**Formation energy and effective hole mass for crystals that contain copper**

Calculated values (PBEsol, VASP) of the formation energy and effective hole mass are tabulated for 8 crystals that contain copper. The mean atomic mass is not a calculated result. It follows from the formula.

| crystal | structure | formation energy (eV/atom) | mean atomic mass (u) | hole mass (mₑ) |
|---|---|---|---|---|
| AlInCu2Te4 | I-4 | -0.2566 | 97.41 | 0.1 |
| Cu4I3Cl | P-43m | -0.2984 | 83.79 | 0.4 |
| LuCuNCl | P3m1 | -1.1160 | 71.99 | 2.0 |
| Cu3AgCl4 | P-43m | -0.4033 | 55.04 | 0.7 |
| CuCl | wurtzite | -0.4157 | 49.50 | 0.8 |
| ScGa2In3Cu6O12 | P-31m | -1.4282 | 45.92 | 2.4 |
| Na3LiCu4O4 | Imm2 | -1.0258 | 32.84 | 3.0 |
| V2CuHO6 | R3 | -1.7509 | 26.24 | 1.4 |

Where the mean atomic mass is higher, the formation energy is mostly higher too. Against the tendency, the formation energy of LuCuNCl is lower than that of CuCl (-1.1160 eV/atom against -0.4157 eV/atom), although LuCuNCl has the higher mean atomic mass (71.99 u against 49.50 u).

The 3 crystals that contain oxygen have a mean formation energy of -1.4016 eV/atom, the others one of -0.4980 eV/atom. AlInCu2Te4 has the highest formation energy (-0.2566 eV/atom) and V2CuHO6 the lowest formation energy (-1.7509 eV/atom).